The table holds calculated distance to the site's neighbours, density of states near the Fermi level and substitution energy for 12 oxygen-doped crystals. All runs used r2SCAN in the unnamed code.

| crystal | crystal structure | defect | mean distance to neighbours (Å) | DOS within 0.4 eV of the Fermi level (states/eV per atom) | substitution energy (eV) |
|---|---|---|---|---|---|
| Zr3InN2 | P6_3/mmc | O-doped, cell of 36 atoms | 2.344 | 0.43 | -1.5 |
| Ta4N5 | I4/m | O-doped, cell of 36 atoms | 2.259 | 0.19 | -1.4 |
| Hf4InN3 | P6_3/mmc | O-doped, cell of 48 atoms | 2.301 | 0.27 | -0.6 |
| ZrHfN2 | Pm | O-doped, cell of 24 atoms | 2.346 | 0.31 | -1.1 |
| MoN | P6_3mc | O-doped, cell of 32 atoms | 2.232 | 0.34 | -1.3 |
| ScB2 | P6/mmm | O-doped, cell of 24 atoms | 2.071 | 0.25 | -0.5 |
| HfN | rock salt | O-doped, cell of 32 atoms | 2.372 | 0.28 | -1.0 |
| Ta3CN2 | Cm | O-doped, cell of 36 atoms | 2.270 | 0.37 | -1.8 |
| Ti8C5 | R-3m | O-doped, cell of 26 atoms | 2.175 | 0.44 | -4.0 |
| ZrTiN2 | R-3m | O-doped, cell of 32 atoms | 2.287 | 0.36 | -1.6 |
| TaNbN2 | P-6m2 | O-doped, cell of 48 atoms | 2.248 | 0.13 | -0.8 |
| Zr3CN | R3c | O-doped, cell of 30 atoms | 2.320 | 0.54 | -4.1 |

For density of states near the Fermi level, the range runs from 0.13 states/eV per atom for O-doped TaNbN2 up to 0.54 states/eV per atom for O-doped Zr3CN. On the whole, a higher density of states near the Fermi level mostly comes with a lower substitution energy here. Compare O-doped HfN with O-doped Ta4N5: O-doped HfN has the higher density of states near the Fermi level (0.28 states/eV per atom versus 0.19 states/eV per atom), but a substitution energy (-1.0 eV) that is higher than that of O-doped Ta4N5 (-1.4 eV). A second exception: O-doped ScB2 has the higher density of states near the Fermi level (0.25 states/eV per atom against 0.13 states/eV per atom for O-doped TaNbN2), yet its substitution energy is higher (-0.5 eV against -0.8 eV). Defect energies are for neutral defects, with atoms exchanged with the pure elements.